Below are minimum direct gaps of 10 crystals of three elements, calculated with PBEsol using FLEUR. The structures used here had earlier been relaxed with PBE. The mean atomic mass is not a calculated result. It follows from the formula.

\begin{tabular}{lrrr}
\hline
crystal & structure & minimum direct gap (eV) & mean atomic mass (u) \\
\hline
BaCaF4 & R-3m & 6.43 & 42 \\
MgBe3O4 & P3m1 & 4.57 & 14 \\
CaZnF4 & I4\_1/amd & 4.35 & 30 \\
ScAl5N6 & R32 & 2.71 & 22 \\
AlGa5N6 & P31m & 2.04 & 38 \\
MgCdS2 & P3m1 & 1.78 & 50 \\
TiGe3O8 & Immm & 1.54 & 33 \\
Na3NbSe4 & I-43m & 1.25 & 60 \\
AgBiO2 & Pmc2\_1 & 0.90 & 87 \\
GaAlAs2 & P3m1 & 0.52 & 62 \\
\hline
\end{tabular}

As a rule, the entries with a higher mean atomic mass are those with a smaller minimum direct gap. The trend does not hold for BaCaF4 and ScAl5N6. Although the mean atomic mass of BaCaF4 is higher (42 u versus 22 u), its minimum direct gap is larger (6.43 eV versus 2.71 eV).